Calculated mean nearest-neighbour distance and layer spacing for sheets that contain tin

Below you will find 6 sheets that contain tin with their mean nearest-neighbour distance and layer spacing, all of them computed with PBEsol+D3 in SIESTA.

| crystal | form | mean nearest-neighbour distance (Å) | layer spacing (Å) |
|---|---|---|---|
| SnSe2 | 2 layers | 2.74 | 5.88 |
| Sn4Te3SeS4 | 2 layers | 2.72 | 5.99 |
| SnS2 | 3 layers | 2.59 | 5.57 |
| ZnSnSe2 | 2 layers | 2.56 | 7.63 |
| BaSnF4 | 2 layers | 2.34 | 10.45 |
| MgSn3O4 | 2 layers | 2.12 | 4.55 |

Of all the crystals here, SnSe2 has the largest mean nearest-neighbour distance (2.74 Å), while MgSn3O4 has the smallest (2.12 Å). I don't see a clear connection between the layer spacing and the mean nearest-neighbour distance in these results.